**Calculated density and volume per atom for a set of crystals that contain titanium**

Here we give the density and volume per atom for 7 crystals that contain titanium. These are calculated values, obtained with CHGNet 0.3.0 in the chgnet package. The mean atomic mass depends only on the formula, so it is not a result of the calculations.

| crystal | density (g/cm³) | volume per atom (Å³) | mean atomic mass (u) |
|---|---|---|---|
| ZrHfTi2Se8 (Pmm2) | 5.588 | 24.697 | 83.1 |
| TiCl2 (fluorite) | 3.325 | 19.773 | 39.6 |
| Ti3MoCN (Imm2) | 5.790 | 12.694 | 44.3 |
| Sr2TiMnO6 (P4/mmm) | 5.192 | 11.962 | 37.4 |
| TiTa2NbO8 (Immm) | 7.391 | 11.807 | 52.6 |
| TiB (Pnma) | 4.543 | 10.723 | 29.3 |
| Ti5CN4 (Immm) | 5.261 | 9.702 | 30.7 |

There is a general trend for the mean atomic mass and the volume per atom to rise together, although it does not hold for every crystal. TiTa2NbO8 goes against the trend when set beside TiCl2. Its mean atomic mass is higher, 52.6 u against 39.6 u, while its volume per atom is smaller, 11.807 Å³ against 19.773 Å³. The largest volume per atom in the table, 24.697 Å³, is found for ZrHfTi2Se8. At the other end, Ti5CN4 has the smallest volume per atom, 9.702 Å³.